I run r2SCAN calculations in VASP for 9 films with (110) faces, and the table shows the resulting ionisation energy, electron affinity, mean nearest-neighbour distance and minimum direct gap.

| crystal | crystal structure | film | ionisation energy (eV) | electron affinity (eV) | mean nearest-neighbour distance (Å) | minimum direct gap (eV) |
|---|---|---|---|---|---|---|
| TiRuTe(110) | half-Heusler | 6.4 Å | 4.0 | 3.797 | 2.544 | 0.24 |
| YN(110) | rock salt | 8.6 Å | 2.6 | 2.447 | 2.327 | 0.30 |
| TiSnS4(110) | Imma | 7.5 Å | 6.4 | 5.510 | 2.389 | 0.89 |
| CuInS2(110) | I-42d | 9.7 Å | 5.2 | 4.298 | 2.308 | 0.91 |
| MgTe2(110) | Pa-3 | 12.4 Å | 5.0 | 3.833 | 2.809 | 1.25 |
| Ba2CaMoO6(110) | Fm-3m | 8.8 Å | 5.3 | 3.112 | 2.119 | 2.22 |
| Cd3TeSe2(110) | Cmc2_1 | 4.3 Å | 6.0 | 3.476 | 2.618 | 2.56 |
| CaBrCl(110) | P2/m | 10.6 Å | 7.1 | 1.987 | 2.753 | 5.16 |
| RbNaF2(110) | P4/mmm | 13.2 Å | 5.9 | 0.512 | 2.473 | 5.35 |

The minimum direct gap is largest for RbNaF2(110), at 5.35 eV, and smallest for TiRuTe(110), at 0.24 eV. The minimum direct gap and the ionisation energy mostly go together. A larger minimum direct gap usually comes with a higher ionisation energy. Against this tendency, Ba2CaMoO6(110) has a larger minimum direct gap than TiSnS4(110) (2.22 eV against 0.89 eV) and yet a lower ionisation energy (5.3 eV against 6.4 eV).